The table lists the lattice parameter a and density of 9 crystals with the rock-salt structure, calculated with TPSS in VASP. The mean atomic mass column is derived from the formula, not from the calculations.

| crystal | a (Å) | mean atomic mass (u) | density (g/cm³) |
|---|---|---|---|
| AlN | 4.06 | 20 | 4.06 |
| ScS | 5.21 | 39 | 3.61 |
| GaP | 5.13 | 50 | 4.94 |
| AlSb | 5.73 | 74 | 5.26 |
| YAs | 5.82 | 82 | 5.52 |
| KI | 7.23 | 83 | 2.91 |
| YSe | 5.76 | 84 | 5.84 |
| NiSb | 5.21 | 90 | 8.48 |
| InSb | 6.10 | 118 | 6.92 |

The density is highest for NiSb, at 8.48 g/cm³, and lowest for KI, at 2.91 g/cm³. The density and the mean atomic mass tend to go up and down together across the table. The tendency does not hold for KI and GaP. Although KI has a higher mean atomic mass (83 u, against 50 u for GaP), its density of 2.91 g/cm³ is lower than the 4.94 g/cm³ of GaP. The volume per atom of KI is 47.3 Å³, compared with 16.9 Å³ for GaP. Since density is mean atomic mass divided by volume per atom, this is why KI is the less dense crystal even though its atoms are heavier. Averaged over the 3 crystals that contain antimony, the density is 6.89 g/cm³, compared with 4.48 g/cm³ for the others. With nearly identical mean atomic mass (83 u for KI, 84 u for YSe), the two crystals still show a clear difference in density: 2.91 g/cm³ and 5.84 g/cm³ respectively.